# Exercise: volume per atom, minimum direct gap and formation energy for a set of crystals of three elements

The values in the table were not taken from experiment but calculated with r2SCAN+D3(BJ) in GPAW: they gave the volume per atom, minimum direct gap and formation energy of 10 crystals of three elements. The mean atomic mass needed no calculation of the kind described above, since it followed from the formula alone.

```
crystal  structure  volume per atom (Å³)  minimum direct gap (eV)  mean atomic mass (u)  formation energy (eV/atom)
SrPbF4      P4/nmm                16.071                     4.66                    62                       −3.31
BiTeCl      P6_3mc                32.867                     1.51                   124                       −0.70
InBN2         Pmm2                13.354                     0.20                    38                       −0.02
NaLi2Sb    Heusler                19.075                     2.61                    40                       −0.73
BiSbSe3        R3m                27.984                     0.38                   114                       −0.35
Al3BAs4      P-43m                20.216                     1.45                    49                       −0.34
Al3As2P      I-4m2                21.845                     2.18                    44                       −0.64
ZnGa2S4      I-42m                20.447                     2.52                    48                       −0.95
Mg2AsBr        R3m                28.041                     0.55                    51                       −0.93
Cs2SnF6      Fm-3m                20.696                     6.90                    55                       −3.03
```

Crystals with a larger minimum direct gap mostly had a lower formation energy, though the tendency was not strict. Comparing Al3As2P with Mg2AsBr gave a counterexample. The minimum direct gap of Al3As2P, 2.18 eV, was larger than that of Mg2AsBr, 0.55 eV, whereas its formation energy, −0.64 eV/atom, was higher than the −0.93 eV/atom found for Mg2AsBr. The largest minimum direct gap in the table belonged to Cs2SnF6, at 6.90 eV, while InBN2 had the smallest minimum direct gap, at 0.20 eV.